Data: maximum atomic spin moments of crystals that contain potassium

The table lists maximum atomic spin moments for 9 crystals that contain potassium, calculated with PBE in SIESTA. The crystal structures were relaxed beforehand with PBEsol. Mean atomic mass is fixed by the formula and is not a calculated quantity.

```
crystal                   max. spin moment of an atom (μB)  mean atomic mass (u)
CsKMnH6 (F-43m)                                       2.82                 25.89
KMnF3 (cubic perovskite)                              4.52                 30.21
K3MoCl6 (Fm-3m)                                       2.48                 42.59
KMo2O4 (spinel)                                       2.02                 42.14
K3Re2Br10O (I4/mmm)                                   0.96                 81.55
KNaCr2F8 (Immm)                                       2.76                 26.51
K3MoBr6 (Fm-3m)                                       2.55                 69.27
K2LiMnF6 (Fm-3m)                                      3.58                 25.41
K2CoSe2 (Ibam)                                        2.23                 59.01
```

As a tendency, mean atomic mass is lower in crystals whose maximum atomic spin moment is larger. One exception: K3MoBr6, with maximum atomic spin moment 2.55 μB, has a mean atomic mass of 69.27 u, while KMo2O4, with maximum atomic spin moment 2.02 μB, has 42.14 u. So K3MoBr6 has the larger maximum atomic spin moment but its mean atomic mass is higher.